**The formation energy, minimum optical phonon frequency, mean nearest-neighbour distance and effective hole mass of crystals of four elements**

We calculated the formation energy, minimum optical phonon frequency, mean nearest-neighbour distance and effective hole mass of 10 crystals of four elements with r2SCAN in the unnamed plane-wave code, and the results are listed below.

```
crystal              formation energy (eV/atom)  min. optical phonon at Γ (cm⁻¹)  mean nearest-neighbour distance (Å)  hole mass (mₑ)
Be2GeSnAs4 (I-4)                        −0.2435                            92.61                                 2.33             0.2
AlB2Sb2As (P3m1)                         0.0727                            74.22                                 2.24             0.2
AlIn2B3N6 (P31m)                        −0.3001                          −203.99                                 1.68             0.7
Ba2HfTiO6 (P4/mmm)                      −3.5201                          −290.63                                 2.18             1.3
ZrAl2PbO6 (R32)                         −2.7902                          −229.54                                 1.97             1.3
AlInCdO4 (R3m)                          −2.1226                            71.01                                 1.99             2.7
Mg2Zn2CdSe5 (I-4m2)                     −1.0644                            41.58                                 2.52             0.4
Zn2AlAuTe4 (I-42m)                      −0.4563                            33.56                                 2.65             0.2
CdSnPb2Se4 (R3m)                        −0.5976                            34.75                                 2.98             0.3
LiTa2AgS6 (R3)                          −0.9343                            47.80                                 2.36             0.9
```

The mean effective hole mass is 1.8 mₑ among the 3 crystals that contain oxygen, compared with 0.4 mₑ among the rest. The effective hole mass and the formation energy mostly pull in opposite directions here: a larger effective hole mass usually comes with a lower formation energy. Not all crystals follow this pattern. The effective hole mass is larger for AlIn2B3N6 (0.7 mₑ) than for CdSnPb2Se4 (0.3 mₑ), whereas the formation energy of AlIn2B3N6 (−0.3001 eV/atom) is higher than that of CdSnPb2Se4 (−0.5976 eV/atom). The phonon table uses negative numbers for imaginary frequencies. Any such value shows that this form of the structure is not stable.